On the band gap, mean nearest-neighbour distance and energy above the bulk of sheets that contain gallium

The table lists the band gap, mean nearest-neighbour distance and energy above the bulk of 13 sheets that contain gallium, calculated with rev-vdW-DF2 in VASP 6.6.1.

| crystal | form | band gap (eV) | mean nearest-neighbour distance (Å) | energy above the bulk (J/m²) |
|---|---|---|---|---|
| GaSbTeSe2 | single layer | 0.000 | 2.7094 | 0.3 |
| GaGeBiTe4 | single layer | 0.000 | 2.9261 | 0.4 |
| Ga2TeSe2 | single layer | 0.000 | 2.6109 | 0.3 |
| GaGeSbTe4 | single layer | 0.000 | 2.9067 | 0.4 |
| GaIn2SeS3 | single layer | 0.000 | 2.4796 | 0.3 |
| GaBi2SbTe6 | single layer | 0.250 | 2.9303 | 0.4 |
| CrGaS2Br2 | 2 layers | 0.395 | 2.4526 | 0.2 |
| GaSb3Te2SeS3 | single layer | 0.398 | 2.6698 | 0.3 |
| Ga2SeS | 4 layers | 1.025 | 2.4167 | 0.3 |
| GaInTeSe | single layer | 1.205 | 2.6054 | 0.3 |
| Ga4TeSeS2 | single layer | 1.256 | 2.4458 | 0.3 |
| AlGaO3 | single layer | 1.469 | 1.8306 | 0.6 |
| GaS | 2 layers | 1.931 | 2.3506 | 0.3 |

Similar mean nearest-neighbour distances, 2.4796 Å and 2.4458 Å, go with clearly different band gaps in GaIn2SeS3 and Ga4TeSeS2: 0.000 eV and 1.256 eV. The mean nearest-neighbour distance and the band gap mostly move in opposite directions: crystals with a larger mean nearest-neighbour distance usually show a smaller band gap.

Compare GaBi2SbTe6 and GaSbTeSe2: the first has the larger mean nearest-neighbour distance, 2.9303 Å against 2.7094 Å, but its band gap is larger, 0.250 eV against 0.000 eV. The tendency also fails for GaSb3Te2SeS3 and GaIn2SeS3. Of the two, GaSb3Te2SeS3 has the larger mean nearest-neighbour distance, at 2.6698 Å against 2.4796 Å, while its band gap (0.398 eV) is larger than that of GaIn2SeS3 (0.000 eV). A mean band gap of 0.162 eV is found for the 4 crystals that contain antimony, compared with 0.809 eV for the rest.